Here we look at 10 crystals that contain nickel. For each one, the table gives the Young's modulus and minimum optical phonon frequency as calculated with MEAM using LAMMPS.

```
crystal     structure  Young's modulus (GPa)  min. optical phonon at Γ (cm⁻¹)
Fe7Co5Ni2        Cmmm                 137.08                             23.4
Mn3Co3Ni4        P4mm                 187.35                             55.5
Fe4CoNi          Amm2                 178.35                             67.2
Ni3Pd2         I4/mmm                 187.50                             93.6
Ni5Pt            C2/m                 220.79                             99.6
Mn3Co2Ni7        P2/m                 194.41                            107.9
NiPt3      Cu3Au type                 206.70                            125.8
FeCoNi6          Cmmm                 233.98                            144.8
Co7Ni            Pmm2                 231.67                            155.9
Ni6Pd             R-3                 210.21                            171.2
```

Next, compare Young's modulus and minimum optical phonon frequency. In this table, a higher Young's modulus usually goes along with a higher minimum optical phonon frequency. Not every pair follows it. Compare Ni5Pt and NiPt3: the Young's modulus of Ni5Pt is 220.79 GPa, that of NiPt3 is 206.70 GPa, but for the minimum optical phonon frequency we find 99.6 cm⁻¹ for Ni5Pt and 125.8 cm⁻¹ for NiPt3, so the minimum optical phonon frequency of Ni5Pt is lower. A quick scan shows that the Young's modulus ranges from 137.08 GPa for Fe7Co5Ni2 up to 233.98 GPa for FeCoNi6.